Calculated maximum shift of a host atom and density of states near the Fermi level across point defects in crystals that contain lithium

The table lists the maximum shift of a host atom and density of states near the Fermi level of 8 point defects in crystals that contain lithium, which we calculate with PBE in VASP 6.6.1.

```
crystal     crystal structure                                                defect  max. shift of a host atom (Å)  DOS within 0.4 eV of the Fermi level (states/eV per atom)
Li2IrOsO6                 R-3                   Ir-on-Os antisite, cell of 40 atoms                          0.110                                                        0.5
LiBC5                    Amm2       B-on-C antisite (site 1 of 3), cell of 28 atoms                          0.066                                                        0.1
Li2Se3C              P6_3/mcm                     Se interstitial, cell of 37 atoms                          1.193                                                        0.2
LiPdPt6                P4/mmm  Pt vacancy (next to 4 Pd and 8 Pt), cell of 31 atoms                          0.102                                                        1.1
NaLiHg                  P-6m2                          Hg vacancy, cell of 35 atoms                          0.026                                                        0.5
Li2InPb                P4/mmm                      B interstitial, cell of 33 atoms                          0.540                                                        0.3
Li4Mg2SnPb               R-3m                   Li-on-Sn antisite, cell of 32 atoms                          0.038                                                        0.3
LiPd2Sn               Heusler                          Pd vacancy, cell of 31 atoms                          0.101                                                        0.4
```

The density of states near the Fermi level does not follow the maximum shift of a host atom in any clear way here. A maximum shift of a host atom of 0.102 Å for the Pt vacancy in LiPdPt6 and 0.101 Å for the Pd vacancy in LiPd2Sn puts the two close together, but the density of states near the Fermi level sets them apart: 1.1 states/eV per atom against 0.4 states/eV per atom. The table places the Pt vacancy in LiPdPt6 at the top in density of states near the Fermi level, with 1.1 states/eV per atom, and the B-on-C antisite in LiBC5 at the bottom, with 0.1 states/eV per atom.